Each of the 9 crystals of space group R3 in the table was calculated with PBE using VASP, and the columns give their net spin moment per atom and band gap. With PBE, calculated band gaps tend to come out smaller than those found in measurements.

| crystal | net moment per atom (μB) | band gap (eV) |
|---|---|---|
| HfFe2PbO6 | 0.00 | 0.889 |
| AlNi2SbO6 | 0.00 | 0.904 |
| Ti3FeSi4 | 0.09 | 0.000 |
| TiGa3O6 | 0.09 | 0.000 |
| Sc2AlRuO6 | 0.10 | 0.000 |
| MnFeP2O6 | 0.10 | 0.779 |
| HfTiNi2O6 | 0.40 | 1.170 |
| Sc2MnBiO6 | 0.40 | 0.000 |
| ScFeBi2O6 | 0.50 | 0.985 |

No clear trend links the net spin moment per atom to the band gap among the entries listed.